The table below lists the density and volume per atom of 16 crystals that contain carbon, which I calculated with PET-OMat-S in UPET 0.3.1. The mean atomic mass in the table is not a result of the calculations. It follows directly from the formula.

| crystal | structure | mean atomic mass (u) | density (g/cm³) | volume per atom (Å³) |
|---|---|---|---|---|
| Si5C | Imm2 | 25.41 | 2.56 | 16.493 |
| Si3C | P2_1/m | 24.07 | 2.63 | 15.182 |
| Ti5Al2C3 | R-3m | 32.93 | 4.12 | 13.265 |
| Si3Ge4C | P3m1 | 48.35 | 4.16 | 19.316 |
| Ti2C | Fd-3m | 35.91 | 4.44 | 13.428 |
| Ti2VC2N | I4mm | 30.78 | 5.32 | 9.617 |
| TaSi5SnC5 | P3m1 | 41.68 | 5.39 | 12.834 |
| Nb3Al3C5 | P6_3/mmc | 38.16 | 5.55 | 11.415 |
| MgTiOs2C4 | P4mm | 62.58 | 8.69 | 11.962 |
| Hf2Ti2NbC5 | Imm2 | 60.57 | 8.82 | 11.398 |
| Hf2TiNbC4 | C2/m | 68.22 | 9.71 | 11.662 |
| ZrTaCN | R3m | 74.55 | 10.53 | 11.752 |
| Ta4Mo2SiCN4 | Imm2 | 84.32 | 11.26 | 12.434 |
| ZrTa2C3 | P-3m1 | 81.53 | 11.51 | 11.760 |
| Hf2PbC | P6_3/mmc | 144.05 | 13.14 | 18.207 |
| Re6GePbC2 | P4/mmm | 142.11 | 16.51 | 14.297 |

At one end of the range in volume per atom stands Si3Ge4C with 19.316 Å³, at the other Ti2VC2N with 9.617 Å³. Knowing the volume per atom of a crystal in this table tells us little about its density. To get the density, I divide the mean atomic mass (in u) by the volume per atom (in Å³) and multiply by 1.6605, which gives g/cm³. The 3 crystals that contain nitrogen have a mean volume per atom of 11.268 Å³, the others one of 13.940 Å³.